The table lists the density and formation energy of 7 crystals that contain silicon, calculated with PBEsol in VASP 6.6.1.

| crystal | structure | density (g/cm³) | formation energy (eV/atom) |
|---|---|---|---|
| HfTiIr2Si4 | Pm | 10.332 | -0.560 |
| SiSn6O8 | P6_3mc | 5.356 | -1.649 |
| SiGeSn | Cm | 4.802 | 0.068 |
| Hf2SiN4 | R3m | 9.196 | -1.443 |
| HfSi2C3 | P3m1 | 6.212 | -0.077 |
| Nd2Fe3Ru3Si4 | P2/m | 8.104 | -0.571 |
| ZrHf3Si6Ge2 | C2 | 8.027 | -0.606 |

In this table the formation energy and the density show no clear relation. HfTiIr2Si4 has the highest density in the table (10.332 g/cm³) and SiGeSn the lowest (4.802 g/cm³).